For 15 crystals of four elements, the formation energy, Poisson's ratio, Debye temperature and minimum optical phonon frequency were calculated with PET-MAD-S 1.6 using UPET. The values are given below.

| crystal | structure | formation energy (eV/atom) | Poisson's ratio | elastic Debye temperature (K) | min. optical phonon at Γ (cm⁻¹) |
|---|---|---|---|---|---|
| ZrMoSiC | R3m | −0.46 | 0.2867 | 515.6 | 175 |
| CaScGaN2 | R3m | −1.17 | 0.2058 | 588.0 | 122 |
| YScIn2N4 | Pmmm | −1.00 | 0.2439 | 579.7 | 114 |
| YMgScOs | F-43m | −0.24 | 0.3385 | 258.7 | 110 |
| Ru2SnSeS2 | Pc | −0.46 | 0.2239 | 423.6 | 107 |
| TiTaNb2C4 | P2/m | −0.82 | 0.2159 | 643.7 | 107 |
| AlB3AsP3 | P3m1 | −0.24 | 0.1882 | 718.3 | 97 |
| Hf4PdPt3Ge4 | P-43m | −0.97 | 0.3358 | 266.0 | 88 |
| Ga2In2SeS3 | Pm | −0.67 | 0.1979 | 241.0 | 53 |
| CsRbZrF6 | P3m1 | −3.71 | 0.2906 | 223.6 | 45 |
| GaIn3Sb3As | Pmm2 | −0.24 | 0.2808 | 217.0 | 40 |
| Cd2Pb2Sb3P | C2 | 0.02 | 0.3294 | 163.1 | 38 |
| CaAl4PbS8 | P422 | −1.39 | 0.2540 | 326.1 | 37 |
| AlCd2AgS4 | Pmn2_1 | −0.89 | 0.3693 | 237.2 | 36 |
| Mg2SnPb2S5 | R3m | −1.00 | 0.2671 | 293.1 | 36 |

No clear relation between formation energy and Debye temperature is seen in this table. Not all of these crystals are necessarily accessible in practice. Such calculations cannot show this, and some of the structures are hypothetical.